# Ionisation energy, surface energy and band gap of films that contain indium

For 10 films that contain indium, we calculated the ionisation energy, surface energy and band gap with PBE in CP2K, and the results are gathered in the table below.

| crystal | crystal structure | film | ionisation energy (eV) | surface energy (J/m²) | band gap (eV) |
|---|---|---|---|---|---|
| LiInSe2(010) | Pna2_1 | 12.8 Å | 6.121 | 0.348 | 1.76 |
| AlGa2In2As5(11-20) | R3m | 4.2 Å | 5.317 | 0.391 | 1.64 |
| AlInSbAs(11-20) | R3m | 4.4 Å | 5.283 | 0.310 | 1.53 |
| ZnAlInS4(11-20) | R3m | 9.9 Å | 5.641 | 0.362 | 1.26 |
| Al2InP3(010) | Imm2 | 12.0 Å | 5.690 | 0.909 | 1.14 |
| In5AsP4(100) | Imm2 | 8.5 Å | 5.226 | 0.548 | 1.13 |
| InCuO2(11-20) | R3m | 3.5 Å | 5.157 | 0.526 | 0.81 |
| In2AsP(11-20) | R3m | 6.4 Å | 5.016 | 0.540 | 0.64 |
| Al2GaInN4(100) | I-4 | 4.6 Å | 4.626 | 2.174 | 0.53 |
| Al3In2SbAs4(11-20) | R3m | 6.4 Å | 5.155 | 0.549 | 0.42 |

There is a general tendency for the band gap to be smaller in crystals whose surface energy is higher. An exception appears with Al2InP3(010) and In2AsP(11-20). The band gap of Al2InP3(010) is larger (1.14 eV, against 0.64 eV for In2AsP(11-20)), even though Al2InP3(010) has the higher surface energy (0.909 J/m², against 0.540 J/m²). The surface energy of In5AsP4(100) (0.548 J/m²) is close to that of Al3In2SbAs4(11-20) (0.549 J/m²). Their band gap, however, is quite different, 1.13 eV for In5AsP4(100) and 0.42 eV for Al3In2SbAs4(11-20).